10 crystals that contain lead were calculated with PBE in Quantum ESPRESSO. The table gives their formation energy, density and mean nearest-neighbour distance. Mean atomic mass comes from the formula, not from the calculations.

| crystal | formation energy (eV/atom) | density (g/cm³) | mean atomic mass (u) | mean nearest-neighbour distance (Å) |
|---|---|---|---|---|
| Si5Ge6Pb (P3m1) | 0.131 | 4.6 | 65 | 2.45 |
| SrPbP (P-6m2) | -0.443 | 6.0 | 109 | 3.07 |
| BaPbP (P-6m2) | -0.542 | 6.4 | 125 | 3.13 |
| Pb4SeS3 (R-3m) | -0.559 | 7.5 | 125 | 3.02 |
| SrSn2PbO6 (Pmm2) | -1.707 | 7.4 | 63 | 2.17 |
| Ba2SnPbO6 (P4/mmm) | -1.875 | 7.4 | 70 | 2.28 |
| LaTaPb2O6 (P4/mmm) | -1.949 | 8.3 | 83 | 2.26 |
| BaTiSnPbO6 (Imm2) | -2.185 | 6.6 | 61 | 2.06 |
| SrZrTiPbO6 (Pmm2) | -2.779 | 6.3 | 53 | 2.06 |
| Ba2Hf4SnPbO12 (Pmm2) | -2.944 | 8.5 | 75 | 2.17 |

The mean atomic mass and the mean nearest-neighbour distance tend to increase together across the table. LaTaPb2O6 and Si5Ge6Pb go against this: LaTaPb2O6 has the higher mean atomic mass (83 u against 65 u), yet its mean nearest-neighbour distance is smaller, 2.26 Å against 2.45 Å. PBE tends to overestimate volumes slightly. The densities are therefore usually slightly below the measured ones.